The table below lists the lattice parameter c and volume per atom of 11 crystals of space group C222 that contain gallium, which we calculate with PBE in GPAW 26.7.0.

```
crystal        c (Å)  volume per atom (Å³)
GaAlAs2       5.7520                 23.79
AlGa5As6      5.7631                 23.92
ScGa3Ge2S8    7.3714                 19.67
TiCr2Ga6      6.7435                 15.97
Nb2Al5Ga      5.4397                 15.99
AlGaIn4As2P4  5.8684                 25.40
BaCaAl2Ga6    6.3363                 22.08
AlGaIn4As6    6.0215                 27.42
Ga3InGe2S8    7.4685                 19.92
Ga2InAs3      5.9151                 25.74
ZnGa8Pt       5.6753                 18.70
```

For lattice parameter c, the values run between 5.4397 Å for Nb2Al5Ga and 7.4685 Å for Ga3InGe2S8. We find no clear link between lattice parameter c and volume per atom in these data. A nearly equal lattice parameter c (5.7520 Å for GaAlAs2, 5.6753 Å for ZnGa8Pt) does not bring a similar volume per atom here, since the values are 23.79 Å³ and 18.70 Å³. The 6 crystals that contain aluminium have a mean lattice parameter c of 5.8635 Å, the others one of 6.6348 Å.

The calculations do not establish that each crystal can be made, and a few of them exist only on paper.